Outward shift of the neighbours and maximum shift of a host atom for a set of point defects in crystals that contain silicon

For 12 point defects in crystals that contain silicon, I calculated the outward shift of the neighbours and maximum shift of a host atom with PBEsol in GPAW. The results are in the table below.

```
crystal     crystal structure                                                defect  mean outward shift of neighbours (Å)  max. shift of a host atom (Å)
Si4GeSn2C5                 Cm     Ge-on-Si antisite (site 1 of 4), cell of 24 atoms                                 0.073                            0.1
WSiC2                  P6_3mc                           W vacancy, cell of 31 atoms                                 0.093                            0.1
SiGe              zinc blende                          Si vacancy, cell of 31 atoms                                −0.190                            0.2
SnGeSiC                  P3m1                   Sn-on-Si antisite, cell of 36 atoms                                 0.175                            0.2
MoSi2C3                  P3m1            Si vacancy (site 4 of 4), cell of 47 atoms                                 0.168                            0.2
Si4SnC5                 I-4m2      Si-on-C antisite (site 2 of 3), cell of 50 atoms                                 0.268                            0.3
Zn4SiGeO8                 I-4            O vacancy (next to 1 Si), cell of 27 atoms                                −0.107                            0.4
SiGe7                   P-43m           Ge vacancy (next to 4 Ge), cell of 31 atoms                                −0.405                            0.4
Si2GeC                   P3m1                          Ge vacancy, cell of 35 atoms                                −0.400                            0.5
Si3Ge2Sn                 P3m1  Si vacancy (next to 1 Si and 3 Sn), cell of 23 atoms                                −0.385                            0.6
Li2Si                    R-3m                          Si vacancy, cell of 23 atoms                                −0.336                            0.6
Si3Ge4Sn3                  Cm  Ge vacancy (next to 3 Ge and 1 Si), cell of 29 atoms                                −0.606                            2.2
```

There is a general tendency for the maximum shift of a host atom to be smaller where the outward shift of the neighbours is larger. For the Si-on-C antisite in Si4SnC5 and the Ge-on-Si antisite in Si4GeSn2C5 the tendency is reversed. The outward shift of the neighbours is 0.268 Å for the Si-on-C antisite in Si4SnC5 and 0.073 Å for the Ge-on-Si antisite in Si4GeSn2C5, while the maximum shift of a host atom is 0.3 Å and 0.1 Å, so that the maximum shift of a host atom of the Si-on-C antisite in Si4SnC5 is larger despite its larger outward shift of the neighbours. The outward shift of the neighbours ranges from −0.606 Å for the Ge vacancy in Si3Ge4Sn3 to 0.268 Å for the Si-on-C antisite in Si4SnC5.